**A table of films that contain selenium with their band gap and ionisation energy**

Here we collect 18 films that contain selenium together with their band gap and ionisation energy. Every value was calculated with HSE06, using VASP. We did not relax the structures with the same method: that step had already been done with PBE.

| crystal | crystal structure | film | band gap (eV) | ionisation energy (eV) |
|---|---|---|---|---|
| LaCuSeO(100) | P4/nmm | 8.1 Å | 2.385 | 4.3 |
| Cd5Te3Se2(010) | Cm | 9.1 Å | 2.127 | 6.0 |
| Ge2SnTe2Se(11-20) | P3m1 | 4.2 Å | 1.287 | 5.1 |
| GeSe2(110) | I-42d | 8.5 Å | 2.422 | 6.8 |
| Pb5Te4Se(100) | C2/m | 19.8 Å | 1.226 | 5.2 |
| CdPbTeSe(11-20) | R3m | 6.5 Å | 2.278 | 5.4 |
| Sb4Te3Se3(010) | C2/m | 8.3 Å | 1.470 | 5.3 |
| SnPbSeS(11-20) | R3m | 4.3 Å | 1.965 | 5.1 |
| HgCdSe2(11-20) | P3m1 | 4.4 Å | 2.534 | 6.3 |
| ZnSe(110) | zinc blende | 6.1 Å | 2.924 | 6.3 |
| Sc2Se3(010) | Pnma | 7.6 Å | 2.502 | 6.7 |
| Zn5TeSe2S2(100) | I-4m2 | 8.1 Å | 2.454 | 5.8 |
| Cd2SeS(11-20) | P3m1 | 8.6 Å | 2.613 | 6.6 |
| GeSnTeSe(11-20) | R3m | 19.1 Å | 0.814 | 4.9 |
| ZnCdHgSe3(11-20) | P3m1 | 4.3 Å | 2.549 | 6.2 |
| Cd3TeSeS(11-20) | P3m1 | 8.8 Å | 2.156 | 6.1 |
| PtSnSe(001) | P2_13 | 12.7 Å | 0.882 | 5.5 |
| Hg3TeSeS(11-20) | P3m1 | 6.7 Å | 1.422 | 5.8 |

The band gap ranges from 0.814 eV for GeSnTeSe(11-20) up to 2.924 eV for ZnSe(110). In most of the table, the ionisation energy grows with the band gap, so that a larger band gap tends to come with a higher ionisation energy. One exception: LaCuSeO(100) has a larger band gap than PtSnSe(001) (2.385 eV against 0.882 eV), while its ionisation energy is lower (4.3 eV against 5.5 eV). Of the crystals in the table, 4 contain tin. Their mean band gap is 1.237 eV, while that of the others is 2.219 eV. LaCuSeO(100) and GeSe2(110) have nearly the same band gap, 2.385 eV and 2.422 eV, but clearly different ionisation energies: 4.3 eV and 6.8 eV.